For 10 crystals of three elements, the table gives the density of states near the Fermi level and volume per atom as calculated with r2SCAN in VASP. Unlike the other columns, the mean atomic mass is fixed by the chemical formula.

```
crystal                     DOS within 0.2 eV of the Fermi level (states/eV per atom)  volume per atom (Å³)  mean atomic mass (u)
TiNbCo6 (P4/mmm)                                                                  0.8                 11.39                    62
TiCr3N2 (Imm2)                                                                    0.6                  9.93                    39
HfRhSi (P-62m)                                                                    0.5                 15.57                   103
Cu2PdSn (P-6m2)                                                                   0.4                 16.79                    88
HfWSi4 (Amm2)                                                                     0.4                 14.98                    79
ZrMo3N4 (P-3m1)                                                                   0.4                 10.52                    54
NiCu5Sn2 (Pmm2)                                                                   0.3                 13.75                    77
CdSnB4 (Pmmm)                                                                     0.3                 11.72                    46
NaHgBr3 (cubic perovskite)                                                        0.1                 34.03                    93
LiCuH2 (P4/mmm)                                                                   0.1                  7.86                    18
```

In most cases, a crystal whose volume per atom is larger also has a higher mean atomic mass. Compare Cu2PdSn with HfRhSi: the volume per atom is 16.79 Å³ and 15.57 Å³, so Cu2PdSn has the larger volume per atom. The mean atomic mass of Cu2PdSn (88 u) is nevertheless lower than that of HfRhSi (103 u). The volume per atom ranges from 7.86 Å³ for LiCuH2 to 34.03 Å³ for NaHgBr3.